# Results for crystals of space group I4/mmm that contain arsenic: lattice parameter a, density and formation energy

Listed below are 7 crystals of space group I4/mmm that contain arsenic together with their lattice parameter a, density and formation energy, as obtained from calculations with PBEsol in SIESTA.

| crystal | a (Å) | density (g/cm³) | formation energy (eV/atom) |
|---|---|---|---|
| WAs2 | 3.1153 | 10.26 | 0.24 |
| LaNi2As2 | 4.1175 | 7.95 | −0.82 |
| SrRu2As2 | 4.1999 | 7.61 | −0.64 |
| SrPd2As2 | 4.3853 | 7.59 | −0.81 |
| CaPd2As2 | 4.3026 | 7.09 | −0.75 |
| La2As | 4.4286 | 6.91 | −1.01 |
| La2AsO2 | 3.9555 | 6.10 | −2.74 |

- In general, the density is higher where the formation energy is higher.
- Against this tendency, CaPd2As2 has a higher formation energy than LaNi2As2 (−0.75 eV/atom and −0.82 eV/atom) but a lower density (7.09 g/cm³ and 7.95 g/cm³).
- Taken as a group, the 3 crystals that contain lanthanum have a mean formation energy of −1.52 eV/atom, against −0.49 eV/atom for the rest of the table.